Here you will find 9 crystals that contain indium, each with its elastic constant C33 and bulk modulus as calculated in UPET 0.3.1 at the PET-MAD-S 1.6 level.

| crystal | structure | C33 (GPa) | bulk modulus (GPa) |
|---|---|---|---|
| SrInN | P4_2/mmc | 77 | 61 |
| In5As4N | R3m | 127 | 62 |
| Ga5In3P8 | P3m1 | 166 | 73 |
| Ga4In3As7 | R3m | 121 | 59 |
| InAlN2 | R3m | 376 | 169 |
| In3AgSb2Te2 | P-4m2 | 53 | 42 |
| Ga3In2Sb5 | R3m | 92 | 45 |
| YScIn2N4 | P3m1 | 103 | 115 |
| Al2Ga3InN6 | P3m1 | 364 | 182 |

- Looking at the bulk modulus, In3AgSb2Te2 is at the low end of the table with 42 GPa and Al2Ga3InN6 at the high end with 182 GPa.
- The bulk modulus mostly rises along with the elastic constant C33.
- In5As4N does not fit this tendency. Its elastic constant C33 is higher than that of YScIn2N4 (127 GPa against 103 GPa), yet its bulk modulus is lower (62 GPa against 115 GPa).
- Splitting the table helps here: 5 crystals contain nitrogen, with a mean bulk modulus of 118 GPa, against 55 GPa for the others.